Below you'll find volume per atom and band gap for 8 crystals that contain tellurium. These are calculated values (AM05, run in SIESTA). The mean atomic mass column comes straight from the formula, not from the calculations.

```
crystal              volume per atom (Å³)  band gap (eV)  mean atomic mass (u)
NaLiSc2Te4 (P4/mmm)                25.922            0.0                  78.8
Al3GaTe4 (I-42m)                   26.688            0.0                  82.6
Zn3CdTe4 (Amm2)                    29.589            1.1                 102.4
Bi4P4Te3S3 (P2/m)                  25.464            0.0                 102.8
Cd4Te3Se (Pmm2)                    32.663            0.6                 113.9
Cd4Te3Se (R3m)                     32.715            0.4                 113.9
CdTe (rock salt)                   27.359            0.0                 120.0
In2CdTe4 (I-4)                     34.997            0.9                 121.8
```

For the 5 crystals that contain cadmium, the mean band gap is 0.6 eV. For all the others it is 0.0 eV. As a rule, a larger volume per atom goes along with a larger band gap in this table, though it doesn't hold for every pair. One exception is Cd4Te3Se (R3m) compared with Zn3CdTe4: the volume per atom of Cd4Te3Se (R3m) is larger (32.715 Å³ against 29.589 Å³), but its band gap is smaller, at 0.4 eV against 1.1 eV.